We calculated the band gap and shear modulus of 15 crystals that contain beryllium with PBEsol, running VASP 6.6.1, and the values are set out in the table below.

| crystal | structure | band gap (eV) | shear modulus (GPa) |
|---|---|---|---|
| TiBe | CsCl type | 0.0 | 78 |
| BeAlNi2 | Heusler | 0.0 | 58 |
| BeNiPt2 | P4/mmm | 0.0 | 86 |
| Mg2Be9Ga | P-62m | 0.0 | 60 |
| BeFeCoSi | F-43m | 0.0 | 151 |
| Ti4Be3Ru | Im-3m | 0.0 | 84 |
| BeAu | CsCl type | 0.0 | 54 |
| BeHg3S4 | P-43m | 0.4 | 23 |
| BeAg2GeS4 | I-42m | 0.6 | 27 |
| ZnBeGe2As2P2 | C2 | 0.7 | 51 |
| BeHgS2 | R3m | 0.8 | 29 |
| BeCd3Se2S2 | Cmm2 | 1.3 | 22 |
| Be4CdSe4S | Imm2 | 2.2 | 42 |
| Be2CdS3 | I-4m2 | 2.6 | 40 |
| Mg3Be2Se4S | I-4m2 | 2.6 | 22 |

In most cases, a crystal with a larger band gap than another had a lower shear modulus. An exception was found in Be4CdSe4S and BeHg3S4. Although the band gap was larger for Be4CdSe4S (2.2 eV) than for BeHg3S4 (0.4 eV), the shear modulus of Be4CdSe4S was higher: 42 GPa against 23 GPa. The comparison of Be2CdS3 with BeCd3Se2S2 gave one more exception. In spite of the larger band gap of Be2CdS3, 2.6 eV compared with 1.3 eV, its shear modulus of 40 GPa was higher than the 22 GPa of BeCd3Se2S2. Crystals that contain sulfur, of which there were 7, had a mean shear modulus of 29 GPa, compared with 78 GPa for all others.